## Mean nearest-neighbour distance and density of states near the Fermi level of crystals that contain phosphorus

We used CP2K with PBE+D4 to calculate the mean nearest-neighbour distance and density of states near the Fermi level of 7 crystals that contain phosphorus, and the table summarizes what came out. The mean atomic mass listed in the table is taken from the formula rather than from the calculations.

| crystal | mean nearest-neighbour distance (Å) | mean atomic mass (u) | DOS within 0.2 eV of the Fermi level (states/eV per atom) |
|---|---|---|---|
| Hg2PBr (R3m) | 2.5877 | 128 | 0.11 |
| Hg2PCl (P3m1) | 2.5661 | 117 | 0.15 |
| GaP (NiAs type) | 2.5583 | 50 | 0.36 |
| GaP (rock salt) | 2.5494 | 50 | 0.53 |
| In2PN (P3m1) | 2.2852 | 69 | 0.12 |
| Al3SbPN (Imm2) | 2.2075 | 41 | 0.21 |
| AlBP2 (P-3m1) | 2.0867 | 25 | 0.31 |

The density of states near the Fermi level tends to run against the mean atomic mass, being lower for most crystals whose mean atomic mass is higher. GaP (rock salt) and AlBP2 run against this tendency. Although the mean atomic mass of GaP (rock salt) is higher, 50 u as against 25 u, its density of states near the Fermi level (0.53 states/eV per atom) is higher than that of AlBP2 (0.31 states/eV per atom). The density of states near the Fermi level is highest for GaP (rock salt) (0.53 states/eV per atom) and lowest for Hg2PBr (0.11 states/eV per atom).